**Single layers, calculated band gap, electron affinity and ionisation energy**

Calculations with PBE in Quantum ESPRESSO 7.5 gave the band gap, electron affinity and ionisation energy of 12 single layers, which are listed here. The geometries used here had been relaxed with PBE+D3(BJ).

| crystal | band gap (eV) | electron affinity (eV) | ionisation energy (eV) |
|---|---|---|---|
| Bi2Se3 | 0.952 | 5.0 | 5.9 |
| MnBi2Te2Se2 | 0.478 | 4.5 | 5.0 |
| PtS2 | 1.811 | 4.5 | 6.4 |
| PtSe2 | 1.342 | 4.3 | 5.6 |
| CdI2 | 2.446 | 3.8 | 6.3 |
| HfS2 | 1.276 | 5.1 | 6.4 |
| HfSeS | 0.782 | 5.0 | 5.7 |
| Bi2TeSe2 | 1.183 | 4.7 | 5.9 |
| WS2 | 1.923 | 3.8 | 5.7 |
| BiSbTe3 | 0.870 | 4.2 | 5.1 |
| YCl3 | 4.997 | 3.4 | 8.3 |
| MoS2 | 1.785 | 4.1 | 5.9 |

In most cases, a larger band gap goes with a smaller electron affinity. HfS2 and MnBi2Te2Se2 run against this tendency: HfS2 has the larger band gap (1.276 eV against 0.478 eV), yet its electron affinity is larger (5.1 eV against 4.5 eV). Likewise, PtS2 has a larger band gap than BiSbTe3 (1.811 eV and 0.870 eV, respectively), while the electron affinity of PtS2 (4.5 eV) is larger than that of BiSbTe3 (4.2 eV). The 5 crystals that contain selenium have a mean electron affinity of 4.7 eV, the others one of 4.1 eV. At 5.1 eV, the electron affinity of HfS2 is the largest in the set. That of YCl3, 3.4 eV, is the smallest.